This memo covers 7 crystals that contain potassium. Their density and band gap were calculated with VASP using PBE, and the results are tabulated below.

| crystal | density (g/cm³) | band gap (eV) |
|---|---|---|
| RbK5S6 (Amm2) | 2.03 | 1.48 |
| K4AgAuBiSb (Cm) | 4.58 | 1.05 |
| K2NaAlAs2 (Ibam) | 2.75 | 1.02 |
| K2AuBi (Cmcm) | 5.43 | 0.86 |
| K8Sb5P (Cm) | 2.85 | 0.00 |
| KP2 (cubic Laves) | 2.73 | 0.00 |
| K2OsI5Br (I4mm) | 4.58 | 0.00 |

The density shows no clear dependence on the band gap in these results. K2AuBi shows the highest density in the table, at 5.43 g/cm³, whilst RbK5S6 shows the lowest, at 2.03 g/cm³.

As a rule, PBE places volumes slightly above measured ones, and densities slightly below.